## Densities of states near the Fermi level across crystals that contain titanium

The table collects BLYP results from SIESTA 5.4.2 for the densities of states near the Fermi level of 11 crystals that contain titanium. A relaxation with PBE provides the crystal structures used here. The calculations do not produce the mean atomic mass, which follows from the chemical formula.

```
crystal,structure,mean atomic mass (u),DOS within 0.2 eV of the Fermi level (states/eV per atom)
CaLaTi2O6,Fm-3m,37,0.27
TiNiSiGe,Pmn2_1,52,0.33
TiAlAs2,P-4m2,56,0.86
TiCoNiAg,P4mm,68,0.35
TiAlSb2,P-4m2,80,0.97
TiCo2RuSi4,R-3m,47,0.46
TiVSi4,Amm2,35,0.51
HfTi4N5,R-3m,44,0.42
Ti2NbSi6,C222,40,0.32
Ti5W3,Im-3m,99,1.67
TiSi2,Cmcm,35,0.27
```

Crystals that contain silicon, 5 in number, reach a mean density of states near the Fermi level of 0.38 states/eV per atom, while the others reach 0.76 states/eV per atom. The mean atomic mass and the density of states near the Fermi level follow a common tendency, with a higher mean atomic mass generally going with a higher density of states near the Fermi level. Compared with TiVSi4, TiNiSiGe has a higher mean atomic mass (52 u against 35 u) but a lower density of states near the Fermi level (0.33 states/eV per atom against 0.51 states/eV per atom), contrary to the trend.